The following table summarizes the distance to the site's neighbours and gap between filled and empty levels calculated for 10 point defects in crystals that contain chlorine, where every calculation used r2SCAN+D3(BJ) in VASP.

```
crystal,crystal structure,defect,mean distance to neighbours (Å),gap between filled and empty levels (eV)
ZrNCl,R-3m,"Br-doped, cell of 24 atoms",3.036,2.02
ZrCl4,P2/c,"Br-doped, cell of 30 atoms",2.468,3.66
BiSCl,Pnma,25% P,2.671,0.00
AlClO,Pmmn,"N-doped, cell of 24 atoms",1.956,1.57
Sn2AsPCl2,Pm,25% S,2.563,0.00
SbI3Cl8,P-1,11.1% Se,2.456,0.45
CuBiSCl2,Cmcm,25% Zn,2.422,0.00
NbCl3O,P-42_1m,25% N,1.973,0.00
MgZnCl4,P-4m2,"Li-doped, cell of 24 atoms",2.315,0.00
BeCl2,Ibam,25% Te,2.435,1.15
```

No systematic connection between the distance to the site's neighbours and the gap between filled and empty levels is apparent in these data. With distances to the site's neighbours of 2.468 Å and 2.456 Å, Br-doped ZrCl4 and SbI3Cl8 with 11.1% Se are nearly alike in this respect, whereas their gaps between filled and empty levels, 3.66 eV and 0.45 eV, are clearly not.